Calculated work function and density of states near the Fermi level of 10 films with (110) faces that contain gold are collected in the table. All values were obtained with r2SCAN in VASP 6.6.1. All structures used here were relaxed beforehand with PBEsol.

```
crystal	crystal structure	film	work function (eV)	DOS within 0.2 eV of the Fermi level (states/eV per atom)
Y2AuHgPb2(110)	–	10 Å, Hg at the surface	4.35	0.617
Cu3Ag5Au(110)	–	12 Å, Cu at the surface	4.30	0.298
Ti2CuAu(110)	P4mm	9.0 Å	4.50	0.741
CuAu(110)	P4/mmm	16.0 Å	4.90	0.296
ZrCdAu(110)	–	10 Å, Cd at the surface	4.13	0.802
Cd3Ag5Au(110)	–	12 Å, Cd at the surface	4.14	0.290
AuSn(110)	–	15 Å, Au at the surface	4.30	0.397
ZrAu2(110)	–	10 Å, Au at the surface	4.37	0.416
Au3Sn2Bi(110)	–	15 Å, Bi at the surface	4.23	0.383
MnAu4(110)	I4/m	4.6 Å	4.97	0.311
```

In this table, the work function and the density of states near the Fermi level vary largely independently of each other. The work function is largest for MnAu4(110) (4.97 eV) and smallest for ZrCdAu(110) (4.13 eV).